The mean nearest-neighbour distance and surface energy listed here for 10 films with (11-20) faces that contain phosphorus are calculated values (MACE-MPA-0, MACE).

```
crystal            crystal structure    film  mean nearest-neighbour distance (Å)  surface energy (J/m²)
VCoP2(11-20)                P6_3/mmc   6.6 Å                                2.244                    1.8
GaAlP2(11-20)                   P3m1   9.7 Å                                2.343                    0.7
Al2AsP(11-20)                    R3m  15.8 Å                                2.378                    0.7
Ga5As2P3(11-20)                  R3m   7.8 Å                                2.383                    0.6
Ba2PCl(11-20)                   R-3m   6.9 Å                                3.101                    0.6
Ga5As3P2(11-20)                  R3m   3.9 Å                                2.379                    0.6
Ga5SbAs2P2(11-20)                R3m   6.1 Å                                2.409                    0.5
Ga2BiP(11-20)                    R3m   6.3 Å                                2.477                    0.3
In3AsPN(11-20)                  P3m1   8.0 Å                                2.351                    0.3
InBP2(11-20)                    P3m1   3.7 Å                                2.046                    0.1
```

Of all entries, Ba2PCl(11-20) reaches the largest mean nearest-neighbour distance, 3.101 Å, while InBP2(11-20) has the smallest mean nearest-neighbour distance, 2.046 Å. The table shows no clear relation between surface energy and mean nearest-neighbour distance.